**Crystals of two elements compared by volume per atom and Fermi velocity**

The table lists the volume per atom and Fermi velocity of 17 crystals of two elements. All values were calculated with LDA in GPAW.

| crystal | volume per atom (Å³) | mean Fermi velocity (×10⁵ m/s) |
|---|---|---|
| GeC (rock salt) | 10.012 | 6.9 |
| ZrH2 (fluorite) | 8.781 | 2.6 |
| CuI2 (P4/mmm) | 36.009 | 6.4 |
| Cu3Sb (Fm-3m) | 13.941 | 6.6 |
| WP (WC type) | 14.037 | 7.0 |
| HfBe2 (P6/mmm) | 12.517 | 4.8 |
| Al3Ag (Cu3Au type) | 15.993 | 12.9 |
| WAs (I4_1md) | 15.703 | 4.1 |
| VS (WC type) | 12.503 | 3.7 |
| ScAu2 (I4/mmm) | 17.456 | 5.8 |
| Ti2Ag (I4/mmm) | 15.998 | 3.3 |
| Ta3Mo (P4/mmm) | 16.558 | 5.6 |
| YZn (rock salt) | 23.727 | 3.3 |
| RuMo (P4/mmm) | 14.018 | 6.4 |
| SiSn (R-3m) | 26.048 | 4.5 |
| CdPt (P4/mmm) | 16.123 | 10.4 |
| InCu2 (P6/mmm) | 14.050 | 11.5 |

The volume per atom ranges from 8.781 Å³ for ZrH2 to 36.009 Å³ for CuI2. Fermi velocity and volume per atom vary without a clear pattern across the table.

With LDA, calculated volumes usually fall slightly below measured ones. The densities are correspondingly slightly high.